This table holds the volume per atom and formation energy that I calculated for 13 crystals that contain gallium. The calculations were done with revTPSS in VASP. I derived the mean atomic mass from each formula. It is not a calculated result.

| crystal | structure | mean atomic mass (u) | volume per atom (Å³) | formation energy (eV/atom) |
|---|---|---|---|---|
| Sc3Ga3WO12 | R3 | 37.9 | 10.99 | -2.5358 |
| ScGa2 | P6/mmm | 61.5 | 17.03 | -0.6503 |
| Sc3GaIn4N8 | P3m1 | 48.5 | 14.86 | -0.5894 |
| GaInN2 | P3m1 | 53.1 | 13.65 | -0.1071 |
| Sc4AlGaN6 | Cmmm | 30.0 | 10.79 | -1.4872 |
| Ga2TeS2 | I4_1md | 66.2 | 25.69 | -0.5795 |
| AlGaInSb3 | P3m1 | 96.1 | 31.05 | -0.0553 |
| AlGaRu2 | P4/mmm | 74.7 | 13.29 | -0.5106 |
| Ga2Au | antifluorite | 112.1 | 18.75 | -0.1895 |
| Al3Ga2As3P2 | Imm2 | 50.7 | 21.91 | -0.4278 |
| ScAlGa2N4 | P-42m | 33.4 | 12.02 | -0.9268 |
| GaInAs2 | P3m1 | 83.6 | 25.72 | -0.2011 |
| Cs2Ga2Br3Cl3 | Fmm2 | 75.1 | 31.71 | -1.3561 |

Of all the crystals, Cs2Ga2Br3Cl3 has the largest volume per atom, at 31.71 Å³, and Sc4AlGaN6 has the smallest, at 10.79 Å³. Sorting by volume per atom shows a tendency: the crystals with a larger volume per atom mostly have a higher mean atomic mass. An exception is Al3Ga2As3P2: its volume per atom (21.91 Å³) is larger than that of AlGaRu2 (13.29 Å³), yet its mean atomic mass (50.7 u) is lower than that of AlGaRu2 (74.7 u). The mean volume per atom is 13.14 Å³ for the 5 crystals that contain scandium and 22.72 Å³ for those that do not.